# Data for crystals that contain indium: formation energy and volume per atom

Values of formation energy and volume per atom are given for 6 crystals that contain indium. They were obtained from PET-OMat-S+D3(BJ) calculations run in UPET.

| crystal | structure | formation energy (eV/atom) | volume per atom (Å³) |
|---|---|---|---|
| InBiS3 | Cm | -0.47 | 23.503 |
| Al3Ga2InAs6 | Pm | -0.32 | 23.683 |
| InB5P3N3 | Amm2 | 0.12 | 13.255 |
| In2SeS | Pm | -0.54 | 27.947 |
| Ga3InN4 | Cmmm | -0.06 | 10.388 |
| V3In3N8 | P-6 | -0.24 | 14.798 |

InB5P3N3 has the highest formation energy in the table, 0.12 eV/atom. The lowest is that of In2SeS, -0.54 eV/atom. Crystals with a higher formation energy tend to have a smaller volume per atom. A deviation: Al3Ga2InAs6 has formation energy -0.32 eV/atom and volume per atom 23.683 Å³, while InBiS3 has formation energy -0.47 eV/atom and volume per atom 23.503 Å³. Although the formation energy of Al3Ga2InAs6 is higher, its volume per atom is larger.